This table covers 15 films with (110) faces that contain chlorine. Its columns give the electron affinity, minimum direct gap and surface energy. The numbers come from PBEsol calculations run in VASP.

```
crystal        crystal structure    film  electron affinity (eV)  minimum direct gap (eV)  surface energy (J/m²)
RbK2Cl3(110)              I4/mmm   6.3 Å                     1.2                      4.9                  0.119
NaCl(110)              rock salt  15.8 Å                     1.9                      4.4                  0.355
CsCl(110)              rock salt   7.3 Å                     1.4                      4.0                  0.212
PbCl2(110)              fluorite   9.8 Å                     3.3                      3.6                  0.160
CsRbCl2(110)              P4/mmm   6.7 Å                     1.1                      4.6                  0.098
Li3ICl2(110)              I4/mmm   5.5 Å                     1.6                      5.2                  0.051
NaAgCl2(110)              P4/mmm  11.0 Å                     3.7                      2.6                  0.172
Cs2HfCl6(110)              Fm-3m  10.9 Å                     3.1                      4.0                  0.090
RbCl(110)              CsCl type  11.0 Å                     1.2                      4.3                  0.192
K2PtCl6(110)               Fm-3m   6.9 Å                     4.9                      2.1                  0.102
NaLiCl2(110)              P4/mmm   5.4 Å                     1.5                      5.4                  0.138
Cs2SnCl6(110)              Fm-3m  11.0 Å                     4.5                      2.7                  0.097
Li2ClF(110)               P4/mmm  11.8 Å                     1.1                      6.4                 -0.080
ZnCl2(110)                 I-42d   7.8 Å                     3.8                      3.8                  0.272
CsTlICl(110)                P4mm  17.1 Å                     2.2                      2.7                  0.085
```

Which crystal has the largest minimum direct gap? The answer is Li2ClF(110), with 6.4 eV. The smallest minimum direct gap is found for K2PtCl6(110), with 2.1 eV. Now compare the electron affinity with the minimum direct gap. Crystals with a larger electron affinity mostly have a smaller minimum direct gap. This is a tendency, not a strict rule. Be careful with this trend. For Li3ICl2(110), the electron affinity is 1.6 eV and the minimum direct gap is 5.2 eV. For RbCl(110), the electron affinity is 1.2 eV and the minimum direct gap is 4.3 eV. Here the larger electron affinity comes with a minimum direct gap that is larger.